The table lists the Fermi velocity and minimum optical phonon frequency of 11 crystals that contain palladium, calculated with r2SCAN in VASP 6.6.1.

| crystal | structure | mean Fermi velocity (×10⁵ m/s) | min. optical phonon at Γ (cm⁻¹) |
|---|---|---|---|
| PdPt2 | P-3m1 | 3.6 | 67.0 |
| LaPdSn | half-Heusler | 1.9 | 87.1 |
| HfPd | Cmcm | 3.5 | 88.0 |
| TaPd3 | Cu3Au type | 2.1 | 105.1 |
| YPdGe | half-Heusler | 3.0 | 109.2 |
| Hf2Pd | I4/mmm | 5.0 | 113.1 |
| YCdPd | half-Heusler | 5.5 | 114.7 |
| YPdSn | half-Heusler | 3.2 | 121.8 |
| Ga2Pd | antifluorite | 11.6 | 155.2 |
| MgPd | P4/mmm | 8.4 | 238.4 |
| Al2Pd | antifluorite | 11.0 | 242.7 |

A higher Fermi velocity mostly goes with a higher minimum optical phonon frequency in these crystals. The trend does not hold for PdPt2 relative to TaPd3: Fermi velocity 3.6 ×10⁵ m/s against 2.1 ×10⁵ m/s, minimum optical phonon frequency 67.0 cm⁻¹ against 105.1 cm⁻¹. The crystal with the higher Fermi velocity thus has the lower minimum optical phonon frequency. The minimum optical phonon frequency is highest for Al2Pd and lowest for PdPt2, at 242.7 cm⁻¹ and 67.0 cm⁻¹ respectively.